# Calculated formation energy, effective hole mass, effective electron mass and volume per atom for crystals that contain bismuth

The table lists the formation energy, effective hole mass, effective electron mass and volume per atom of 7 crystals that contain bismuth, as calculated with PBE+D3(BJ) in VASP. Calculations of this kind do not establish that every crystal listed can be synthesised, and some are known only as hypothetical structures.

```
crystal	structure	formation energy (eV/atom)	hole mass (mₑ)	electron mass (mₑ)	volume per atom (Å³)
BiSbTe3	Pmc2_1	-0.126	0.1	0.1	32.5
Bi2Sb2Te2Se3S	R3m	-0.255	0.2	0.1	28.4
Bi4Sb4Te6Se3S3	Pm	-0.285	0.2	0.2	29.0
Bi2Sb2TeSe2S3	Cm	-0.304	0.3	0.2	26.3
BiAsS2I2	Pmc2_1	-0.483	0.6	0.4	28.4
AuBiH4O4	P2/m	-0.856	0.6	0.9	11.5
Bi2S2BrCl	Pmn2_1	-0.759	0.8	0.4	26.0
```

The highest formation energy in the table is found for BiSbTe3 (-0.126 eV/atom), the lowest for AuBiH4O4 (-0.856 eV/atom). Crystals with a larger effective electron mass tend to have a lower formation energy.